We calculated the density, maximum zone-centre phonon frequency without LO shift, volume per atom and minimum optical phonon frequency for 6 crystals that contain aluminium, using PBEsol+D3 in GPAW 26.7.0, and collected the results in the table that follows.

| crystal | structure | density (g/cm³) | max. phonon at Γ, no LO shift (cm⁻¹) | volume per atom (Å³) | min. optical phonon at Γ (cm⁻¹) |
|---|---|---|---|---|---|
| AlSbAs2 | P-4m2 | 4.625 | 327.04 | 26.80 | 30.99 |
| GaAlSb2 | P-4m2 | 4.968 | 330.52 | 28.43 | 54.09 |
| Al3AsP2 | P3m1 | 2.870 | 442.12 | 21.00 | 72.44 |
| GaAlAs2 | P-4m2 | 4.523 | 372.80 | 22.63 | 78.00 |
| GaAlP2 | P-4m2 | 3.247 | 442.05 | 20.28 | 111.57 |
| AlBAsN | R3m | 4.287 | 877.31 | 12.27 | 151.96 |

There is a tendency here: where the volume per atom is larger, the density is usually higher too. Compare Al3AsP2 with AlBAsN. The volume per atom is larger for Al3AsP2 (21.00 Å³ against 12.27 Å³), but the density of Al3AsP2 is lower (2.870 g/cm³ against 4.287 g/cm³). Dividing the mean atomic mass in u by the volume per atom in Å³ and multiplying by 1.6605 gives the density in g/cm³, since density is simply mass over volume per atom. In GaAlP2 3.247 g/cm³, GaAlAs2 4.523 g/cm³, GaAlSb2 4.968 g/cm³, one element steps down its group while the rest stay put, and each step raises the density. If you run down the column, GaAlSb2 has the highest density at 4.968 g/cm³, and Al3AsP2 has the lowest at 2.870 g/cm³.